**Computed mean nearest-neighbour distance, layer spacing, density of states near the Fermi level and band gap of sheets that contain sulfur**

For 13 sheets that contain sulfur, the mean nearest-neighbour distance, layer spacing, density of states near the Fermi level and band gap were computed with PBE+D3(BJ) in the unnamed code. The table shows them.

| crystal | form | mean nearest-neighbour distance (Å) | layer spacing (Å) | DOS within 0.2 eV of the Fermi level (states/eV per atom) | band gap (eV) |
|---|---|---|---|---|---|
| ZnSiCS | 5 layers | 1.954 | 5.90 | 0.221 | 0.0 |
| TiPdMoS6 | 2 layers | 2.381 | 5.61 | 0.230 | 0.0 |
| TiSeS | 3 layers | 2.451 | 5.77 | 0.237 | 0.0 |
| Zr2HfTaS8 | 2 layers | 2.498 | 5.76 | 0.336 | 0.0 |
| VSnS4 | 2 layers | 2.390 | 5.50 | 0.373 | 0.0 |
| NbSnSe2S2 | 2 layers | 2.527 | 5.83 | 0.396 | 0.0 |
| NbSnS4 | 2 layers | 2.476 | 5.64 | 0.427 | 0.0 |
| ReMoS4 | 4 layers | 2.385 | 6.02 | 0.470 | 0.0 |
| NbMoS4 | 3 layers | 2.418 | 5.87 | 0.496 | 0.0 |
| VWS4 | 3 layers | 2.357 | 5.91 | 0.498 | 0.0 |
| NbWSe2S2 | 2 layers | 2.463 | 6.09 | 0.538 | 0.0 |
| TaS2 | turned 180°, S over Ta | 2.469 | 6.03 | 0.745 | 0.0 |
| ReTeS | 2 layers | 2.504 | 6.75 | 0.831 | 0.0 |

Crystals with a larger layer spacing mostly have a higher density of states near the Fermi level as well, though not without exceptions. An exception is ZnSiCS: its layer spacing is larger than that of NbSnS4 (5.90 Å against 5.64 Å), yet its density of states near the Fermi level is lower (0.221 states/eV per atom against 0.427 states/eV per atom). ReMoS4 and TaS2 have nearly the same layer spacing (6.02 Å and 6.03 Å) but clearly different densities of states near the Fermi level (0.470 states/eV per atom and 0.745 states/eV per atom).